### Density and basal-plane phonon-limited resistivity at 300 K of crystals that contain carbon

Here we look at 18 crystals that contain carbon. Their density and basal-plane phonon-limited resistivity at 300 K were calculated with PBEsol, using the unnamed plane-wave code, and are given in the table.

```
crystal            density (g/cm³)  basal-plane phonon-limited resistivity at 300 K (μΩ cm)
ZrAlC2 (R-3m)                 5.22                                                       18
Ti3CN2 (I4/mmm)               5.36                                                       14
AlMoC2 (P-6m2)                5.36                                                       10
ZrTi2C3 (I4/mmm)              5.64                                                       23
Ti2GeC (P6_3/mmc)             5.76                                                       15
Ti2InC (P6_3/mmc)             6.30                                                        9
ZrVC2 (R-3m)                  6.49                                                       43
V2GaC (P6_3/mmc)              6.58                                                       15
Zr4CN2 (I4/mmm)               6.94                                                       34
Zr2CN (R-3m)                  7.05                                                       12
Nb2PC (P6_3/mmc)              7.13                                                       16
ZrNbC2 (P4/nmm)               7.31                                                       38
TiNb4CN4 (P3m1)               7.67                                                       23
Zr2TaC3 (P-3m1)               9.17                                                       20
ZrHfC2 (P4/nmm)               9.78                                                       17
TiTa3C4 (I4/mmm)             12.39                                                       14
Hf3C2 (R-3m)                 12.76                                                       16
TaWC2 (P-6m2)                15.00                                                       22
```

Comparing the density with the basal-plane phonon-limited resistivity at 300 K does not show a clear pattern for these crystals. For the 8 crystals in the table that contain zirconium, the mean basal-plane phonon-limited resistivity at 300 K comes to 26 μΩ cm. For all the others it is 15 μΩ cm. Although Zr4CN2 and Zr2CN are very close in density, at 6.94 g/cm³ and 7.05 g/cm³, their basal-plane phonon-limited resistivities at 300 K of 34 μΩ cm and 12 μΩ cm are far apart. Looking at the basal-plane phonon-limited resistivity at 300 K, the two ends are ZrVC2 (43 μΩ cm) and Ti2InC (9 μΩ cm).